What follows is a table of 8 crystals of space group R-3 together with their band gap, formation energy and density, each value calculated with r2SCAN+rVV10 in the unnamed code.

\begin{tabular}{lrrr}
\hline
crystal & band gap (eV) & formation energy (eV/atom) & density (g/cm³) \\
\hline
Mg6TeSeO12 & 3.48 & -2.2779 & 4.3 \\
TiZnO3 & 3.47 & -2.7125 & 5.2 \\
ZnSiO3 & 4.77 & -2.4400 & 5.3 \\
ZrZnO3 & 4.46 & -2.8257 & 5.9 \\
MnGeTe3 & 0.00 & -0.2773 & 6.0 \\
Ni2PtSe6 & 0.00 & -0.3670 & 7.7 \\
HfZnO3 & 4.60 & -2.8712 & 8.5 \\
NiAu5Sn6 & 0.00 & -0.1465 & 11.3 \\
\hline
\end{tabular}

Comparing the columns shows that a smaller band gap mostly accompanies a higher formation energy, even if the pattern has exceptions. A counterexample appears with ZnSiO3 and ZrZnO3: with -2.4400 eV/atom against -2.8257 eV/atom, ZnSiO3 has the higher formation energy, and still its band gap is larger, at 4.77 eV compared with 4.46 eV. The formation energy drops steadily through the series TiZnO3 -2.7125 eV/atom, ZrZnO3 -2.8257 eV/atom, HfZnO3 -2.8712 eV/atom, where one element is replaced by the next one down its group. If the crystals that contain oxygen are taken separately, their 5 values of formation energy average -2.6255 eV/atom, whereas the others average -0.2636 eV/atom.